This table contains 8 crystals that contain tellurium. Their Fermi velocity and density of states near the Fermi level were computed with PBEsol in Quantum ESPRESSO. The column of mean atomic mass is taken from the formulae and does not depend on the calculations.

| crystal | structure | mean Fermi velocity (×10⁵ m/s) | DOS within 0.2 eV of the Fermi level (states/eV per atom) | mean atomic mass (u) |
|---|---|---|---|---|
| FeNiTe2 | P-3m1 | 2.96 | 0.956 | 92.43 |
| CrPtTe2 | P-3m1 | 4.89 | 0.649 | 125.57 |
| MnCrTe2 | P-3m1 | 3.32 | 0.624 | 90.53 |
| NiTe2 | CdI2 type | 6.07 | 0.533 | 104.63 |
| CrCdTeSe | R3m | 3.06 | 0.501 | 92.74 |
| CrTlTe2 | P4/mmm | 6.55 | 0.466 | 127.89 |
| AlTe | rock salt | 10.41 | 0.421 | 77.29 |
| GaInTeSe | P3m1 | 6.39 | 0.311 | 97.78 |

Values of Fermi velocity extend from 2.96 ×10⁵ m/s, calculated for FeNiTe2, up to 10.41 ×10⁵ m/s, calculated for AlTe. Crystals with a higher density of states near the Fermi level tend to have a lower Fermi velocity. One departure is seen for CrPtTe2, whose density of states near the Fermi level of 0.649 states/eV per atom is higher than the 0.501 states/eV per atom of CrCdTeSe, while its Fermi velocity of 4.89 ×10⁵ m/s is higher than the 3.06 ×10⁵ m/s of CrCdTeSe.